Calculated defect formation energy, maximum gap near the Fermi level and maximum atomic spin moment of tantalum vacancies

We calculated the defect formation energy, maximum gap near the Fermi level and maximum atomic spin moment of 11 tantalum vacancies with r2SCAN, using the unnamed code. The results are given in the table.

<table>
<tr><th>crystal</th><th>crystal structure</th><th>defect</th><th>defect formation energy (eV)</th><th>max. gap near the Fermi level (eV)</th><th>max. spin moment of an atom (μB)</th></tr>
<tr><td>KLiTa2O6</td><td>R3</td><td>Ta vacancy (site 1 of 2), cell of 29 atoms</td><td>17.1</td><td>1.4</td><td>1.02</td></tr>
<tr><td>SrTa2O6</td><td>P4/mmm</td><td>Ta vacancy, cell of 35 atoms</td><td>16.0</td><td>1.5</td><td>0.29</td></tr>
<tr><td>TaNbAl2O8</td><td>Pnc2</td><td>Ta vacancy, cell of 47 atoms</td><td>18.3</td><td>1.7</td><td>1.08</td></tr>
<tr><td>KTaO3</td><td>cubic perovskite</td><td>Ta vacancy, cell of 39 atoms</td><td>19.6</td><td>1.8</td><td>0.54</td></tr>
<tr><td>TaAlO4</td><td>Pbcn</td><td>Ta vacancy, cell of 47 atoms</td><td>18.5</td><td>2.1</td><td>1.03</td></tr>
<tr><td>LiTaO3</td><td>R3c</td><td>Ta vacancy, cell of 39 atoms</td><td>19.2</td><td>2.2</td><td>0.97</td></tr>
<tr><td>ScZrTaO6</td><td>P4_2nm</td><td>Ta vacancy, cell of 35 atoms</td><td>18.9</td><td>2.4</td><td>1.11</td></tr>
<tr><td>ScHfTaO6</td><td>P4_2nm</td><td>Ta vacancy, cell of 35 atoms</td><td>19.1</td><td>2.5</td><td>1.10</td></tr>
<tr><td>NaLiTaNbO6</td><td>R3</td><td>Ta vacancy, cell of 39 atoms</td><td>18.0</td><td>2.7</td><td>1.01</td></tr>
<tr><td>LuScTa2O8</td><td>C2</td><td>Ta vacancy (site 2 of 2), cell of 23 atoms</td><td>17.7</td><td>2.8</td><td>1.14</td></tr>
<tr><td>Ba2TaAlO6</td><td>P4/mmm</td><td>Ta vacancy, cell of 39 atoms</td><td>16.2</td><td>3.1</td><td>0.56</td></tr>
</table>

The defect formation energy is highest for the Ta vacancy in KTaO3 and lowest for the Ta vacancy in SrTa2O6. We find no clear link between the defect formation energy and the maximum atomic spin moment here. Defect energies are given for neutral defects, with atoms exchanged with the pure elements.